**Calculated elastic constant C11 and elastic constant C13 of crystals that contain arsenic**

The table below lists the elastic constant C11 and elastic constant C13 of 16 crystals that contain arsenic, all calculated with MACE-MPA-0 in MACE 0.3.16.

```
crystal	structure	C11 (GPa)	C13 (GPa)
FeMoAsP	P3m1	255.73	162.9
PbAs2O6	P-31m	236.09	48.0
MnCoAs	P-62m	229.19	102.3
AlBAsN	P3m1	202.81	58.1
CeAsO	P4/nmm	173.44	36.8
GaInAsN	R3m	129.78	42.1
MgSiAs2	I-42d	104.91	58.4
In3AsP2	P3m1	104.10	39.0
Ga5SbAs4P2	R3	82.36	37.7
MgGeAs2	I-42d	80.66	47.6
Sc4AlGaAs6	P3m1	79.00	52.2
EuCd2SbAs	P-3m1	77.56	28.7
Al2In3BiAs4	R3m	72.41	33.2
In2CdGeAs4	I-42m	71.14	43.9
Na2Mn2BiAs	P4mm	51.77	19.8
Al4AsP3O16	I-4	46.19	15.2
```

The elastic constant C13 ranges from 15.2 GPa for Al4AsP3O16 up to 162.9 GPa for FeMoAsP. In most cases, a crystal whose elastic constant C11 is higher also has a higher elastic constant C13. Not every pair follows this. The elastic constant C13 of CeAsO (36.8 GPa) is lower than that of Sc4AlGaAs6 (52.2 GPa), even though CeAsO has a higher elastic constant C11, 173.44 GPa against 79.00 GPa.